## The volume per atom and density of crystals that contain magnesium

Calculations with PBE, performed in the unnamed code, provide the volume per atom and density of 18 crystals that contain magnesium, which are shown in the table.

<table>
<tr><th>crystal</th><th>volume per atom (Å³)</th><th>density (g/cm³)</th></tr>
<tr><td>MgCd5O6 (P4/mmm)</td><td>13.0</td><td>7.25</td></tr>
<tr><td>MgZr2N (P6/mmm)</td><td>17.7</td><td>5.19</td></tr>
<tr><td>Mg2Hf (antifluorite)</td><td>27.9</td><td>4.50</td></tr>
<tr><td>Mg3CdTe4 (P-4m2)</td><td>34.9</td><td>4.14</td></tr>
<tr><td>Mg2CdSe3 (P6_3mc)</td><td>27.9</td><td>3.95</td></tr>
<tr><td>MgI2 (R3m)</td><td>39.4</td><td>3.91</td></tr>
<tr><td>MgO (R-3m)</td><td>9.6</td><td>3.48</td></tr>
<tr><td>MgAl2O4 (spinel)</td><td>9.7</td><td>3.47</td></tr>
<tr><td>Mg5ZnS6 (P4/mmm)</td><td>17.7</td><td>2.97</td></tr>
<tr><td>SrMg6Mo (P4/mmm)</td><td>23.5</td><td>2.92</td></tr>
<tr><td>MgO (Cmcm)</td><td>12.2</td><td>2.74</td></tr>
<tr><td>Ba2MgAlC6N6 (Fm-3m)</td><td>18.6</td><td>2.68</td></tr>
<tr><td>Mg2BeS3 (I4mm)</td><td>20.4</td><td>2.09</td></tr>
<tr><td>Mg5O (P-3m1)</td><td>18.3</td><td>2.08</td></tr>
<tr><td>Mg5O (P6_3/mmc)</td><td>18.3</td><td>2.08</td></tr>
<tr><td>MgS (I4/mcm)</td><td>24.1</td><td>1.95</td></tr>
<tr><td>Mg5SiN2 (P4/mmm)</td><td>21.2</td><td>1.74</td></tr>
<tr><td>MgH2 (rutile)</td><td>10.2</td><td>1.42</td></tr>
</table>

Among the crystals in the table, MgCd5O6 has the highest density, at 7.25 g/cm³, and MgH2 the lowest, at 1.42 g/cm³. For the crystals listed, the density and the volume per atom appear to vary independently of each other. Density is obtained by dividing the mean atomic mass by the volume per atom. If the mass is given in u and the volume in Å³, the result is converted to g/cm³ by multiplying by 1.6605. Averaged over the 3 crystals that contain cadmium, the density is 5.11 g/cm³. For the remaining crystals the mean is 2.88 g/cm³.

Volumes calculated with PBE tend to be slightly larger than measured values, which makes the resulting densities slightly too low.